This table covers 8 point defects in crystals that contain gallium. The columns give substitution energy, maximum gap near the Fermi level, distance to the site's neighbours and maximum atomic spin moment, calculated with PBEsol in the unnamed plane-wave code.

```
crystal	crystal structure	defect	substitution energy (eV)	max. gap near the Fermi level (eV)	mean distance to neighbours (Å)	max. spin moment of an atom (μB)
GaN	wurtzite	Te-doped, cell of 36 atoms	6.34	0.9	2.25	0.14
InGaZnO4	R3m	N-doped, cell of 28 atoms	5.00	1.0	2.13	0.39
Al3GaIn2N6	Cm	C-doped, cell of 36 atoms	4.37	1.3	2.02	0.30
MgGaInO4	R3m	Cd-doped, cell of 28 atoms	2.96	1.7	2.26	0.15
ScGaCu2O4	P-3m1	Cd-doped, cell of 32 atoms	2.55	1.3	2.23	0.09
Ga2S3	Cc	Sb-doped, cell of 40 atoms	2.30	1.1	2.60	0.25
AlGaO3	R32	Ce-doped, cell of 40 atoms	1.91	3.4	2.32	0.78
ScGaSiGeO7	P1	B-doped, cell of 44 atoms	0.49	3.3	1.48	0.33
```

A larger maximum gap near the Fermi level mostly goes with a lower substitution energy. Cd-doped MgGaInO4 and Sb-doped Ga2S3 break the trend. The maximum gap near the Fermi level is larger for Cd-doped MgGaInO4 (1.7 eV) than for Sb-doped Ga2S3 (1.1 eV). The substitution energy is higher for Cd-doped MgGaInO4 (2.96 eV) than for Sb-doped Ga2S3 (2.30 eV). The substitution energy is highest for Te-doped GaN (6.34 eV) and lowest for B-doped ScGaSiGeO7 (0.49 eV). The mean substitution energy is 2.58 eV for the 5 crystals that contain oxygen. It is 4.34 eV for the rest. We consider neutral defects only. The reference for exchanged atoms is the pure elements.